SevenNet was used with SevenNet-0 for all entries. The table holds elastic constant C33, lattice parameter a, elastic constant C44 and maximum zone-centre phonon frequency without LO shift. It covers 7 crystals of space group R3 that contain oxygen.

| crystal | C33 (GPa) | a (Å) | C44 (GPa) | max. phonon at Γ, no LO shift (cm⁻¹) |
|---|---|---|---|---|
| Na2TaNbO6 | 184.6 | 5.56 | 40.5 | 899.37 |
| Li2TaBiO6 | 177.1 | 5.28 | 70.7 | 727.80 |
| ScTiAl2O6 | 247.0 | 5.08 | 81.7 | 652.04 |
| MgHf2ZnO6 | 208.9 | 5.35 | 47.5 | 633.50 |
| Hf2FeNiO6 | 153.2 | 5.37 | 22.0 | 601.19 |
| La2TiBiO6 | 47.4 | 5.96 | 28.0 | 579.62 |
| KNaBi2O6 | 53.9 | 5.75 | 15.0 | 536.82 |

- The top value of the maximum zone-centre phonon frequency without LO shift belongs to Na2TaNbO6: 899.37 cm⁻¹. The bottom value belongs to KNaBi2O6: 536.82 cm⁻¹.
- A higher elastic constant C44 mostly goes with a higher maximum zone-centre phonon frequency without LO shift. The link is not strict.
- An exception is ScTiAl2O6 compared with Na2TaNbO6. Its elastic constant C44 is higher: 81.7 GPa versus 40.5 GPa. Its maximum zone-centre phonon frequency without LO shift is lower: 652.04 cm⁻¹ versus 899.37 cm⁻¹.